This brief covers 11 crystals of the WC type. Their longitudinal speed of sound, density of states near the Fermi level and c-axis thermal expansion coefficient at 300 K were calculated with PBEsol, run in Quantum ESPRESSO.

| crystal | longitudinal speed of sound (km/s) | DOS within 0.2 eV of the Fermi level (states/eV per atom) | c-axis thermal expansion coefficient at 300 K (×10⁻⁶/K) |
|---|---|---|---|
| WC | 7.2 | 0.15 | 3.1 |
| TiS | 8.1 | 0.19 | 6.8 |
| MoC | 9.0 | 0.21 | 3.4 |
| TiSe | 6.3 | 0.21 | 8.4 |
| AlAg | 4.7 | 0.24 | 12.0 |
| LiPd | 4.6 | 0.32 | 19.2 |
| MoP | 7.6 | 0.39 | 5.0 |
| LiMg | 5.5 | 0.49 | 31.7 |
| WN | 6.3 | 0.49 | 12.1 |
| VSe | 6.3 | 0.86 | 11.0 |
| YTe | 4.3 | 1.31 | 10.6 |

MoC has the highest longitudinal speed of sound (9.0 km/s), while YTe has the lowest longitudinal speed of sound (4.3 km/s). On the whole, the c-axis thermal expansion coefficient at 300 K falls as the longitudinal speed of sound rises. For LiMg and YTe the order is different: LiMg has the higher longitudinal speed of sound (5.5 km/s versus 4.3 km/s), while its c-axis thermal expansion coefficient at 300 K (31.7 ×10⁻⁶/K) is larger than that of YTe (10.6 ×10⁻⁶/K).